Listed are 19 crystals of four elements with their shear modulus, density and bulk modulus, as calculated with PET-OMat-S in UPET.

```
crystal             shear modulus (GPa)  density (g/cm³)  bulk modulus (GPa)
Cd4TeSeS2 (P3m1)                   14.9             5.07               44.87
MnCr2CoB2 (Cm)                    147.0             7.36              251.57
LaZrTaO6 (P312)                    53.7             6.38              132.33
Ag3Au2PdSn2 (Pm)                   18.8            11.65               88.82
AlTlAsP (P3m1)                     27.2             5.43               55.68
ZrHf2PdSi4 (Pm)                    50.0             8.15              123.40
LaYRh2As2 (Pmm2)                   21.8             7.57              107.22
NiMoSiGe (Pmm2)                    51.5             7.83              167.04
Sc2InBN4 (P2/m)                    47.5             4.25               96.91
TaMoSi3Ge (Amm2)                  137.8             8.24              177.41
MgPb4SeS4 (Cm)                     26.1             6.81               48.15
AlGaIn2Sb4 (Pmm2)                  21.7             5.08               40.93
Cd3CoSeS3 (Amm2)                   20.3             4.77               52.38
Y2AlCo2As (P4mm)                   39.6             5.92               67.66
HfTiTa2O8 (Cmm2)                   86.1             8.25              206.77
Mn2Cd4Se3S3 (P3m1)                 15.3             4.65               49.37
BaNiSeO (Cmcm)                     27.4             5.64               46.96
Sn3PbSe3S (P4/mmm)                 22.8             6.23               46.15
FeCoNiPt (Cm)                      82.5            12.28              155.46
```

Crystals with a higher bulk modulus generally have a higher density. The tendency does not hold for Sc2InBN4 and Sn3PbSe3S: the bulk modulus of Sc2InBN4 is higher (96.91 GPa against 46.15 GPa), while its density is lower (4.25 g/cm³ against 6.23 g/cm³). Among these crystals the density is highest for FeCoNiPt (12.28 g/cm³) and lowest for Sc2InBN4 (4.25 g/cm³). The 3 crystals that contain cadmium have a mean density of 4.83 g/cm³, the others one of 7.32 g/cm³.